The table below lists the ionisation energy and minimum direct gap of 13 films with (110) faces, as calculated with PBEsol in SIESTA 5.4.2. Before these calculations, the crystal structures had been relaxed with a different method, PBE.

```
crystal,crystal structure,film,ionisation energy (eV),minimum direct gap (eV)
Al2O3(110),C2/m,8.6 Å,6.562,3.20
CsTlICl(110),P4mm,10.5 Å,4.958,2.96
RuOsAs4(110),P2/m,5.3 Å,4.556,0.47
NbBO4(110),I4_1/amd,6.7 Å,7.716,2.69
Ba2ZnMoO6(110),Fm-3m,11.6 Å,5.175,1.88
GaN(110),zinc blende,4.8 Å,5.499,1.78
AlCuS2(110),I-42d,7.5 Å,5.536,2.07
GeSn(110),zinc blende,"6.6 Å, H-capped",4.609,1.04
TlAs(110),zinc blende,6.7 Å,4.662,0.42
GaP(110),zinc blende,15.6 Å,5.165,1.73
GaInN2(110),I-42d,3.4 Å,5.541,1.94
MgGeP2(110),I-42d,8.2 Å,5.243,0.98
Ba3ZnP2S(110),P4/mmm,6.6 Å,2.817,0.91
```

Looking at the minimum direct gap column, Al2O3(110) stands at the top with 3.20 eV, whereas TlAs(110), at 0.42 eV, has the smallest minimum direct gap of the table. For most pairs of crystals in the table, the one whose minimum direct gap is larger also has the higher ionisation energy. A counterexample appears with CsTlICl(110) and GaN(110): with 2.96 eV against 1.78 eV, CsTlICl(110) has the larger minimum direct gap, and still its ionisation energy is lower, at 4.958 eV compared with 5.499 eV. A mean minimum direct gap of 2.59 eV is found for the 3 crystals that contain oxygen, and one of 1.43 eV for the remaining crystals.